**Calculated effective hole mass and effective electron mass for sheets that contain molybdenum**

The table lists the effective hole mass and effective electron mass of 6 sheets that contain molybdenum, calculated with GLLB-SC in GPAW. Structure relaxation had been done beforehand with PBEsol.

```
crystal,hole mass (mₑ),electron mass (mₑ)
W2MoTe6,0.5,0.4
WMoTe4,0.5,0.4
W2MoSe6,0.5,0.5
WMoO4,0.7,0.5
Mo4TeSeS6,0.6,0.6
MoS3,1.4,1.0
```

Most crystals with a larger effective hole mass also have a larger effective electron mass, with some exceptions. The trend does not always hold. WMoO4 has a larger effective hole mass than Mo4TeSeS6 (0.7 mₑ against 0.6 mₑ), yet its effective electron mass is smaller: 0.5 mₑ compared with 0.6 mₑ. The mean effective hole mass is 0.5 mₑ among the 3 crystals that contain tellurium and 0.9 mₑ among the others.